Point defects in crystals that contain potassium: distance to the site's neighbours and substitution energy

I ran MACE-MPA-0 calculations in MACE 0.3.16 on 9 point defects in crystals that contain potassium, and the table below collects their distance to the site's neighbours and substitution energy.

| crystal | crystal structure | defect | mean distance to neighbours (Å) | substitution energy (eV) |
|---|---|---|---|---|
| KLaTi2O6 | Pmm2 | H-doped, cell of 40 atoms | 2.041 | 3.29 |
| KMgScN2 | P-4m2 | Bi-doped, cell of 40 atoms | 2.323 | 2.64 |
| KNa2BN2 | I4/mmm | Pb-doped, cell of 30 atoms | 2.766 | 2.31 |
| KBiTe2 | R-3m | As-doped, −0.8% biaxial strain in the (0001) plane, cell of 28 atoms | 3.246 | 1.17 |
| KMgAs | P6_3mc | Ag-doped, cell of 24 atoms | 2.601 | 1.15 |
| KBa2AsBr2 | P-6m2 | Lu-doped, cell of 24 atoms | 3.412 | 0.51 |
| KAg2SbS4 | I-42m | Cd-doped, cell of 32 atoms | 2.620 | -0.62 |
| KFeTe2 | C2/c | Cd-doped, +3% biaxial strain in the (010) plane, cell of 32 atoms | 2.843 | -0.65 |
| KZnP | P6_3/mmc | Ba-doped, −1% biaxial strain in the (0001) plane, cell of 24 atoms | 3.473 | -0.74 |

The substitution energy and the distance to the site's neighbours tend to move in opposite directions in this table. As-doped KBiTe2 and Cd-doped KAg2SbS4 do not fit the tendency. With 1.17 eV against -0.62 eV, As-doped KBiTe2 has the higher substitution energy, while its distance to the site's neighbours of 3.246 Å is larger than the 2.620 Å of Cd-doped KAg2SbS4.

Likewise, Pb-doped KNa2BN2 and Ag-doped KMgAs do not follow the pattern. The higher substitution energy belongs to Pb-doped KNa2BN2 (2.31 eV vs. 1.15 eV for Ag-doped KMgAs), while the distance to the site's neighbours of Pb-doped KNa2BN2, 2.766 Å, is larger than that of Ag-doped KMgAs, 2.601 Å. The largest distance to the site's neighbours in the table belongs to Ba-doped KZnP, at 3.473 Å, and the smallest to H-doped KLaTi2O6, at 2.041 Å. I treat the defects as neutral, with energies for exchange of atoms with the pure elements.